### Table of ionisation energy and band gap for films that contain antimony

This table gives the ionisation energy and band gap for 13 films that contain antimony. The values come from calculations with PBE, done in GPAW. These calculations start from structures relaxed with LDA.

| crystal | crystal structure | film | ionisation energy (eV) | band gap (eV) |
|---|---|---|---|---|
| Ga3SbAs2(10-10) | – | 10 Å, Sb at the surface | 4.1 | 0.254 |
| ZnCdSb3I(010) | Cc | 15.0 Å | 4.6 | 0.432 |
| Ge2Sb2Se5(010) | Cm | 11.2 Å | 4.3 | 0.515 |
| GaBSbAs(11-20) | R3m | 7.6 Å | 4.7 | 0.617 |
| AlGa2Sb3(11-20) | P3m1 | 8.6 Å | 4.6 | 0.624 |
| Al4SbAs3(10-10) | – | 14 Å, Sb at the surface | 4.2 | 0.674 |
| Ga4BiSbP2(11-20) | – | 8 Å, Bi at the surface | 4.6 | 0.834 |
| Ga2SbP(11-20) | – | 8 Å, Sb at the surface | 4.9 | 0.878 |
| GaSb(11-20) | – | 8 Å, Sb at the surface | 4.8 | 0.963 |
| LiZnSb(11-20) | P6_3mc | 4.3 Å | 4.2 | 0.966 |
| Ga2SbAs(11-20) | – | 8 Å, As at the surface | 5.0 | 1.234 |
| Si15Sb2N18(0001) | – | 7 Å, Sb at the surface | 5.2 | 1.577 |
| Ga3SbP2(11-20) | P3m1 | 4.0 Å | 5.3 | 1.645 |

- Of all crystals in the table, Ga3SbP2(11-20) has the largest band gap, at 1.645 eV. The smallest band gap belongs to Ga3SbAs2(10-10), at 0.254 eV.
- Crystals with a higher ionisation energy mostly have a larger band gap as well. There are exceptions.
- GaBSbAs(11-20) does not fit the pattern when set beside LiZnSb(11-20). Its ionisation energy is higher (4.7 eV against 4.2 eV). Its band gap is smaller (0.617 eV against 0.966 eV).